Crystals of space group Amm2: minimum direct gaps

We consider 15 crystals of space group Amm2. Their minimum direct gaps, given in the table, are results of PBE calculations carried out in Quantum ESPRESSO. The structures on which these results rest had been relaxed with PBEsol beforehand. The column of mean atomic masses is derived from the formulas and not from the calculations.

```
crystal	minimum direct gap (eV)	mean atomic mass (u)
MgCd3O4	0.4	53.19
Al3GaSb4	0.5	79.71
Li2NbBiO6	0.5	41.18
MgHgH3F	0.6	41.15
TiPN3	0.6	24.17
HfTiPb2S6	1.0	83.31
In2BrCl	1.2	86.25
Tl2ICl	1.7	142.78
RbKNb2O6	1.9	40.64
MgZnH3F	2.2	18.62
ZrHfPb2O6	2.3	78.01
ZrTiPb2O6	2.3	64.95
MgCdH3F	2.4	26.46
BaTiO3	2.5	46.64
SrZr2PbO6	3.8	57.33
```

In this table, the mean atomic mass and the minimum direct gap show no clear relation to each other. Of the crystals in the table, SrZr2PbO6 has the largest minimum direct gap, at 3.8 eV, and MgCd3O4 the smallest, at 0.4 eV. The series MgZnH3F 2.2 eV, MgCdH3F 2.4 eV, MgHgH3F 0.6 eV differs only in one element, taken from successive rows of the same group. Along it, the minimum direct gap does not vary monotonically. With mean atomic masses of 41.18 u and 40.64 u, Li2NbBiO6 and RbKNb2O6 are almost alike in this respect, yet the minimum direct gap is 0.5 eV for the one and 1.9 eV for the other.

Calculations such as these cannot tell us whether every crystal listed can actually be made, and some are known only on paper.